Values of minimum direct gaps in crystals that contain titanium

Using Quantum ESPRESSO and rSCAN, we obtained the minimum direct gaps of 12 crystals that contain titanium, listed in the table that follows. All structures were taken from an earlier relaxation with PBEsol. Unlike the calculated values, the mean atomic mass comes from the formula rather than from the calculations.

```
crystal,structure,minimum direct gap (eV),mean atomic mass (u)
TiO2,I4_1/amd,3.02,26.6
TiO2,C2/m,3.53,26.6
TiO2,P6_3/mmc,3.95,26.6
TiO2,P4_2/mnm,2.35,26.6
TiMnO3,R-3,2.00,30.2
Y2Ti2O7,Fd-3m,3.48,35.0
KLaTi2O6,Fm-3m,2.30,37.0
KLaTi2O6,Amm2,2.62,37.0
TiSi,zinc blende,0.28,38.0
BaTiO3,P4mm,2.71,46.6
BaTiO3,R3m,3.18,46.6
Sr2HfTiO6,Amm2,3.39,49.8
```

Looking at the minimum direct gap, the largest value belongs to TiO2 (P6_3/mmc) (3.95 eV) and the smallest to TiSi (0.28 eV). The mean atomic mass and the minimum direct gap do not appear to be related in any systematic way here.